The maximum gap near the Fermi level and change in volume per atom of 19 point defects in crystals that contain fluorine were computed in Quantum ESPRESSO at the PBE level and are listed here.

\begin{tabular}{lrrrr}
\hline
crystal & crystal structure & defect & max. gap near the Fermi level (eV) & change in volume (\%) \\
\hline
LiF & I4/mmm & Hg-doped, +0.5\% biaxial strain in the (001) plane, cell of 32 atoms & 4.20 & 14.9 \\
BaF2 & fluorite & 25\% Cs & 6.41 & 6.2 \\
AlF3 & Cmcm & Sn-doped, cell of 24 atoms & 3.51 & 6.2 \\
KBiF6 & Ia-3 & Cs-doped, cell of 32 atoms & 5.05 & 5.5 \\
CdF2 & fluorite & Sb-doped, cell of 24 atoms & 2.54 & 3.5 \\
BaClF & P4/nmm & Te-doped, cell of 24 atoms & 3.57 & 3.5 \\
SrClF & P4/nmm & K-doped, cell of 24 atoms & 5.96 & 2.7 \\
CaF2 & fluorite & Si-doped, cell of 24 atoms & 4.68 & 2.3 \\
InHF2 & P4/mmm & Sn-doped, cell of 32 atoms & 0.85 & 1.9 \\
ScF3 & ReO3 type & In-doped, cell of 32 atoms & 5.91 & 1.1 \\
CsCdF3 & cubic perovskite & Ba-doped, cell of 40 atoms & 3.14 & 0.9 \\
BaCdSbF & P4/nmm & 12.5\% Te & 0.26 & 0.5 \\
BaLiF3 & cubic perovskite & Ca-doped, cell of 40 atoms & 6.85 & 0.1 \\
CsLaNF & R3m & O-doped, cell of 28 atoms & 1.60 & -0.1 \\
K2TiF6 & P-3m1 & Ca-doped, cell of 27 atoms & 4.75 & -0.4 \\
CsHgF3 & cubic perovskite & Ca-doped, cell of 35 atoms & 1.14 & -0.9 \\
KYF4 & R-3m & Sr-doped, cell of 24 atoms & 6.70 & -1.6 \\
LiAsF6 & R-3 & P-doped, cell of 32 atoms & 5.01 & -1.8 \\
YF3 & Pnma & 25\% Ti & 4.24 & -5.2 \\
\hline
\end{tabular}

- Of all entries, Ca-doped BaLiF3 reaches the largest maximum gap near the Fermi level (6.85 eV) and BaCdSbF with 12.5% Te the smallest (0.26 eV).
- Across the table, the change in volume per atom says little about the maximum gap near the Fermi level.
- Averaged over the 3 crystals that contain caesium, the maximum gap near the Fermi level is 1.96 eV, against 4.41 eV for the rest.